# Computed values of Fermi velocity and degree of spin polarisation near the Fermi level for crystals that contain palladium

The following table gives calculated values for the Fermi velocity and degree of spin polarisation near the Fermi level of 12 crystals that contain palladium. All values come from rSCAN calculations performed in VASP. All calculations start from geometries that had been relaxed with PBE.

| crystal | structure | mean Fermi velocity (×10⁵ m/s) | degree of spin polarisation (%) |
|---|---|---|---|
| Mn2CoPd | P-6m2 | 6.131 | 10 |
| MnPd3 | Cu3Au type | 4.064 | 34 |
| FePd3 | I4/mmm | 3.760 | 42 |
| FePd3 | Cu3Au type | 3.495 | 51 |
| Ni2PdPt | P4mm | 3.493 | 61 |
| FeCoPd2 | Cmmm | 4.039 | 62 |
| Co3Pd | P-6m2 | 3.549 | 66 |
| CoNi2Pd | P-6m2 | 3.180 | 70 |
| Co3Pd | R-3m | 3.313 | 70 |
| Fe2CoPd | P-6m2 | 2.614 | 75 |
| CoPd | R-3m | 3.634 | 76 |
| Ni2Pd | Immm | 2.736 | 79 |

A higher degree of spin polarisation near the Fermi level is usually accompanied by a lower Fermi velocity in this table. An exception is CoPd compared with Ni2PdPt. Its degree of spin polarisation near the Fermi level is higher: 76 % versus 61 %. Its Fermi velocity is higher: 3.634 ×10⁵ m/s versus 3.493 ×10⁵ m/s. Among the crystals in the table, Ni2Pd has the highest degree of spin polarisation near the Fermi level, at 79 %, while Mn2CoPd has the lowest, at 10 %.